Calculated net spin moments per atom: crystals with the rock-salt structure

The table below collects the net spin moments per atom for 8 crystals with the rock-salt structure, computed with WC in PySCF. For the structures, we used ones already relaxed with PBEsol, a separate method from the one used here. As for the mean atomic mass, that's read straight off the formula rather than computed.

```
crystal  mean atomic mass (u)  net moment per atom (μB)
FeO                        36                     2.000
NiO                        37                     0.868
HoN                        89                     2.034
GdP                        94                     3.502
ErAs                      121                     1.430
GdSb                      140                     3.515
EuTe                      140                     3.500
GdBi                      183                     3.518
```

Most of the time, the crystal with the higher mean atomic mass is also the one with the larger net spin moment per atom. One exception is ErAs against HoN: ErAs has the higher mean atomic mass (121 u against 89 u), yet its net spin moment per atom is smaller, 1.430 μB against 2.034 μB. On average, the 3 crystals that contain gadolinium come to a net spin moment per atom of 3.512 μB, while the remaining crystals average 1.966 μB.